The entries in the table are the mean nearest-neighbour distance, maximum atomic spin moment and density of 8 crystals of space group P4/mcc, computed with PBE in VASP.

```
crystal    mean nearest-neighbour distance (Å)  max. spin moment of an atom (μB)  density (g/cm³)
Sr2ZrRuO6                               2.1460                              1.40              5.8
Sr2RuSnO6                               2.1383                              1.43              6.2
Sr2HfRuO6                               2.1437                              1.40              6.9
Nb4FeSi                                 2.5724                              0.00              7.8
Nb4NiSi                                 2.5795                              0.00              7.9
Nb4CoSi                                 2.5654                              0.00              7.9
Nb4CoP                                  2.5655                              0.00              8.1
NbRuPb2O6                               2.1417                              0.61              8.9
```

On the whole, the mean nearest-neighbour distance is smaller where the maximum atomic spin moment is larger. The trend does not hold for Sr2ZrRuO6 and NbRuPb2O6. With 1.40 μB, Sr2ZrRuO6 has the larger maximum atomic spin moment (against 0.61 μB for NbRuPb2O6), but its mean nearest-neighbour distance is larger: 2.1460 Å against 2.1417 Å. The largest mean nearest-neighbour distance in the table belongs to Nb4NiSi (2.5795 Å), the smallest to Sr2RuSnO6 (2.1383 Å).